### Band gap and ionisation energy computed for films that contain zinc

VASP was used to calculate the band gap and ionisation energy of 7 films that contain zinc with HSE06+D3(BJ), and the results were entered in the table. The geometries used here came from an earlier relaxation with PBE.

```json
[
  {"crystal": "Zn2CdSe2S(010)", "crystal structure": "Cm", "film": "4.1 Å", "band gap (eV)": 3.29, "ionisation energy (eV)": 6.528},
  {"crystal": "Mg3ZnO4(010)", "crystal structure": "C2/m", "film": "7.6 Å", "band gap (eV)": 2.74, "ionisation energy (eV)": 5.648},
  {"crystal": "ZnSe(10-10)", "crystal structure": "wurtzite", "film": "7.0 Å", "band gap (eV)": 2.85, "ionisation energy (eV)": 6.342},
  {"crystal": "ZnCd2S3(11-20)", "crystal structure": "P3m1", "film": "6.1 Å", "band gap (eV)": 2.94, "ionisation energy (eV)": 6.600},
  {"crystal": "ZnGeN2(11-20)", "crystal structure": "R3m", "film": "9.7 Å", "band gap (eV)": 1.20, "ionisation energy (eV)": 6.067},
  {"crystal": "ZnCdTe2(11-20)", "crystal structure": "R3m", "film": "9.0 Å", "band gap (eV)": 2.29, "ionisation energy (eV)": 5.805},
  {"crystal": "MgZnO2(11-20)", "crystal structure": "P3m1", "film": "9.9 Å", "band gap (eV)": 3.67, "ionisation energy (eV)": 6.896}
]
```

Of the crystals listed, MgZnO2(11-20) had the largest band gap, 3.67 eV, and ZnGeN2(11-20) had the smallest band gap, 1.20 eV. The crystals with the higher ionisation energy generally also had the larger band gap. The tendency did not hold for ZnGeN2(11-20) and Mg3ZnO4(010). With a higher ionisation energy (6.067 eV against 5.648 eV), ZnGeN2(11-20) nevertheless had the smaller band gap of the two (1.20 eV against 2.74 eV).